### Computed c-axis thermal expansion coefficient at 300 K, birefringence and refractive index for a set of crystals that contain magnesium

We calculate the c-axis thermal expansion coefficient at 300 K, birefringence and refractive index of 11 crystals that contain magnesium with PBEsol, using VASP, and collect the results in the table below.

```
crystal    structure  c-axis thermal expansion coefficient at 300 K (×10⁻⁶/K)  birefringence, extraordinary less ordinary index  long-wavelength refractive index
MgF2          rutile                                                     13.3                                              0.01                              1.41
MgGeN2          R-3m                                                      9.2                                             -0.21                              2.50
MgGeO3           R-3                                                      9.1                                             -0.09                              1.90
Mg2SiGeO6         R3                                                      8.8                                             -0.08                              1.84
CaMgGe2O6        R-3                                                      8.7                                             -0.12                              1.81
MgSiO3           R-3                                                      8.4                                             -0.04                              1.78
CaMgSi2O6        R-3                                                      7.8                                             -0.02                              1.71
MgH2          rutile                                                      7.4                                              0.01                              2.03
MgHgO2          R-3m                                                      3.7                                              0.32                              2.32
MgBeSe2         P3m1                                                      0.3                                              0.02                              2.35
Mg2TeS          P3m1                                                     -2.8                                              0.03                              2.25
```

Sort the table by c-axis thermal expansion coefficient at 300 K, and the birefringence mostly decreases along it. MgF2 and CaMgGe2O6 go against the tendency. The c-axis thermal expansion coefficient at 300 K of MgF2 is larger (13.3 ×10⁻⁶/K, compared with 8.7 ×10⁻⁶/K), and still its birefringence is higher: 0.01 compared with -0.12. Of all entries, MgF2 shows the largest c-axis thermal expansion coefficient at 300 K (13.3 ×10⁻⁶/K) and Mg2TeS the smallest (-2.8 ×10⁻⁶/K).